Longitudinal speed of sound, Debye temperature, mean nearest-neighbour distance and Young's modulus across crystals that contain nickel

What follows is a table of 10 crystals that contain nickel. The longitudinal speed of sound, Debye temperature, mean nearest-neighbour distance and Young's modulus in it were calculated at the PBEsol level with the unnamed plane-wave code.

\begin{tabular}{lrrrr}
\hline
crystal & longitudinal speed of sound (km/s) & elastic Debye temperature (K) & mean nearest-neighbour distance (Å) & Young's modulus (GPa) \\
\hline
Ni3Pd (Cu3Au type) & 5.873 & 459 & 2.54 & 257 \\
Al4Ni3Cu (Cmmm) & 6.646 & 520 & 2.49 & 200 \\
NiSn2 (P-3m1) & 3.695 & 221 & 2.58 & 71 \\
NiO (R-3m) & 6.765 & 532 & 2.06 & 205 \\
Fe2Ni4Pt3 (C2/m) & 5.093 & 379 & 2.54 & 254 \\
Ta2Ni3 (P4/nmm) & 5.107 & 359 & 2.57 & 233 \\
VCrNi8 (P4/m) & 6.591 & 529 & 2.45 & 286 \\
GaNi4Ge3 (Im-3m) & 4.648 & 246 & 2.52 & 71 \\
Al2CoNi (P4/mmm) & 6.651 & 504 & 2.46 & 190 \\
ZrTiNi2Ge2 (P-4m2) & 6.170 & 465 & 2.46 & 222 \\
\hline
\end{tabular}

There is a general tendency for the mean nearest-neighbour distance to be smaller when the Debye temperature is higher, but it is a tendency, not a strict rule. Compare Ni3Pd with GaNi4Ge3. Although Ni3Pd has the higher Debye temperature, 459 K against 246 K, its mean nearest-neighbour distance of 2.54 Å is larger than that of GaNi4Ge3, 2.52 Å.